Calculated defect formation energy and outward shift of the neighbours of point defects in crystals that contain cobalt

We list 11 point defects in crystals that contain cobalt in the table below. Each row shows the defect formation energy and outward shift of the neighbours of one crystal. These values were computed with PBEsol in Quantum ESPRESSO.

```
crystal   crystal structure                               defect  defect formation energy (eV)  mean outward shift of neighbours (Å)
CoPt                 P4/mmm  Pt-on-Co antisite, cell of 32 atoms                          0.38                                  0.04
Ti2MnCo             Heusler  Mn-on-Co antisite, cell of 32 atoms                          0.24                                 -0.02
CoNi                   R-3m         Co vacancy, cell of 31 atoms                          1.80                                 -0.03
FeCo                   Cmmm         Fe vacancy, cell of 31 atoms                          1.93                                 -0.05
CoNiSi4              P4/mmm         Ni vacancy, cell of 23 atoms                          2.70                                 -0.06
LiSc2Co             Heusler  Sc-on-Li antisite, cell of 32 atoms                          0.84                                  0.09
ZrCo2Si2             I4/mmm  Si-on-Zr antisite, cell of 25 atoms                          4.37                                  0.00
CoPtO2                 R-3m  Pt-on-Co antisite, cell of 28 atoms                          3.67                                  0.10
CoNiCu                 I4mm         Co vacancy, cell of 26 atoms                          1.47                                 -0.01
TiNbCo4               F-43m  Ti-on-Nb antisite, cell of 24 atoms                         -0.42                                 -0.01
HfCo2           cubic Laves         Hf vacancy, cell of 23 atoms                          2.37                                 -0.04
```

Sorting these crystals by outward shift of the neighbours gives no clear pattern in the defect formation energy. The defect formation energy ranges from -0.42 eV for the Ti-on-Nb antisite in TiNbCo4 to 4.37 eV for the Si-on-Zr antisite in ZrCo2Si2.